# Tabulated gap between filled and empty levels and defect formation energy for oxygen vacancies in crystals that contain oxygen

The table below lists the gap between filled and empty levels and defect formation energy of 15 oxygen vacancies in crystals that contain oxygen. All values were calculated with PBE using Quantum ESPRESSO 7.5.

```
crystal	crystal structure	defect	gap between filled and empty levels (eV)	defect formation energy (eV)
SiO2	C2	O vacancy (site 2 of 8), cell of 23 atoms	4.88	1.44
Ba2NiMoO6	Fm-3m	O vacancy, cell of 29 atoms	0.00	3.38
Zn3AlGaO6	R3m	O vacancy (site 6 of 6), cell of 32 atoms	1.54	4.26
AlInO3	R32	O vacancy (2-fold site), cell of 39 atoms	1.43	4.93
SrTiO3	P4mm	O vacancy (4-fold site), cell of 39 atoms	0.00	5.07
ScNbO4	Pmc2_1	O vacancy (site 2 of 4), cell of 23 atoms	0.25	5.14
NaLiTaNbO6	C2	O vacancy (site 2 of 3), cell of 29 atoms	0.98	5.69
Ti3VO8	Pm	O vacancy (site 6 of 8), cell of 23 atoms	0.00	5.79
Y4AsClO4	P2/m	O vacancy (site 2 of 2), cell of 29 atoms	0.60	6.18
Mg5CdO6	C2/m	O vacancy (next to 6 Mg), cell of 35 atoms	1.03	6.44
La2O3	P-3m1	O vacancy (4-fold site), cell of 29 atoms	0.55	6.45
Li2Al3AgO6	C2/m	O vacancy (site 3 of 3), cell of 35 atoms	1.45	6.47
Ba2ZrSnO6	P4/mmm	O vacancy (next to 2 Zr), cell of 29 atoms	0.00	6.48
Mg7ZnO8	C2/m	O vacancy (site 1 of 4), cell of 31 atoms	1.36	6.58
YScTa2O8	P2	O vacancy (next to 1 Sc, 1 Ta and 1 Y), cell of 23 atoms	0.88	6.73
```

The values of the gap between filled and empty levels are scattered without apparent order when they are set against the defect formation energy. Energies are given for neutral defects. The pure elements serve as the reservoirs with which atoms are exchanged.